## Films with (0001) faces, calculated mean nearest-neighbour distance and surface energy

All values in this table were calculated with MACE-MPA-0, using MACE. It covers the mean nearest-neighbour distance and surface energy of 11 films with (0001) faces.

| crystal | crystal structure | film | mean nearest-neighbour distance (Å) | surface energy (J/m²) |
|---|---|---|---|---|
| Bi(0001) | R-3m | 15.5 Å | 3.0819 | 0.158 |
| BaPb3(0001) | R-3m | 14.2 Å | 3.4109 | 0.307 |
| GeO2(0001) | P3_221 | 9.5 Å | 1.7566 | 0.493 |
| TiZnO3(0001) | R-3 | 4.6 Å | 1.9090 | 0.677 |
| Lu2O3(0001) | P-3m1 | 5.8 Å | 2.2263 | 0.761 |
| Cu3Sn(0001) | P6_3/mmc | 6.4 Å | 2.6536 | 0.822 |
| Ti(0001) | hcp | 7.0 Å | 2.7790 | 1.821 |
| NbSi2(0001) | P6_222 | 6.6 Å | 2.5985 | 1.926 |
| Co(0001) | P6_3/mmc | 9.9 Å | 2.4388 | 2.243 |
| Fe2Ni(0001) | CdI2 type | 9.7 Å | 2.3818 | 2.577 |
| Co3W(0001) | P6_3/mmc | 6.1 Å | 2.5026 | 2.631 |

Of all entries, BaPb3(0001) had the largest mean nearest-neighbour distance (3.4109 Å) and GeO2(0001) the smallest (1.7566 Å). The mean nearest-neighbour distance did not follow the surface energy in any evident way.